**Mean nearest-neighbour distance and Fermi velocity of crystals that contain tantalum**

Calculations with mBEEF in VASP were carried out for 16 crystals that contain tantalum, and the resulting mean nearest-neighbour distance and Fermi velocity are collected in the table.

| crystal | structure | mean nearest-neighbour distance (Å) | mean Fermi velocity (×10⁵ m/s) |
|---|---|---|---|
| TaAu3 | P4/mmm | 2.844 | 6.943 |
| TaNb | Cmmm | 2.828 | 5.518 |
| TaNbW2 | Heusler | 2.763 | 7.682 |
| TiTaW2 | Heusler | 2.741 | 5.542 |
| TaW2Mo | Heusler | 2.737 | 8.171 |
| TaSn | zinc blende | 2.698 | 3.020 |
| TaAl3 | I4/mmm | 2.697 | 3.435 |
| TaPd | P4/nmm | 2.673 | 4.822 |
| TaPt | P4/nmm | 2.667 | 5.443 |
| TaCo2Ru | P4/mmm | 2.597 | 3.625 |
| TaP | WC type | 2.511 | 3.892 |
| TaP | rock salt | 2.502 | 7.687 |
| TaGe | zinc blende | 2.492 | 4.130 |
| TaS | NiAs type | 2.492 | 6.492 |
| Ta2C | R-3m | 2.157 | 3.953 |
| TaC | zinc blende | 2.074 | 7.471 |

- No consistent tendency linking Fermi velocity to mean nearest-neighbour distance can be made out from these data.
- The 3 crystals that contain tungsten have a mean Fermi velocity of 7.132 ×10⁵ m/s. For the remaining crystals it is 5.110 ×10⁵ m/s.
- Of all entries, TaW2Mo has the highest Fermi velocity, at 8.171 ×10⁵ m/s, while TaSn has the lowest Fermi velocity, at 3.020 ×10⁵ m/s.